Calculated ionisation energy and minimum direct gap of films with (100) faces

For 8 films with (100) faces, the ionisation energy and minimum direct gap were calculated in SIESTA 5.4.2 at the PBEsol level and are listed in the table. Structures come from an earlier relaxation with HSE06.

```
crystal,crystal structure,film,ionisation energy (eV),minimum direct gap (eV)
Ag2SiSe3(100),Cmc2_1,12.0 Å,5.32,1.307
MgSn2Pb2Se5(100),Imm2,8.3 Å,4.40,1.126
Zn3Hg2Se5(100),Imm2,6.2 Å,5.64,1.586
GaAg2BS4(100),I-4,11.0 Å,5.53,1.270
Sr2MgSb2(100),Cmc2_1,7.1 Å,3.37,0.303
InAg2BS4(100),I-4,13.9 Å,5.04,1.385
CdAg2SiTe4(100),I-42m,15.7 Å,5.30,0.793
LaZnPO(100),P4/nmm,12.0 Å,3.75,1.168
```

- Zn3Hg2Se5(100) has the highest ionisation energy, at 5.64 eV. Sr2MgSb2(100) has the lowest, at 3.37 eV.
- The minimum direct gap mostly follows the ionisation energy. A crystal whose ionisation energy is higher usually also has a larger minimum direct gap.
- GaAg2BS4(100) goes against this tendency. Its ionisation energy is higher than that of InAg2BS4(100) (5.53 eV against 5.04 eV), yet its minimum direct gap is smaller (1.270 eV against 1.385 eV).
- Close in ionisation energy (5.32 eV against 5.30 eV), Ag2SiSe3(100) and CdAg2SiTe4(100) still differ clearly in minimum direct gap (1.307 eV against 0.793 eV).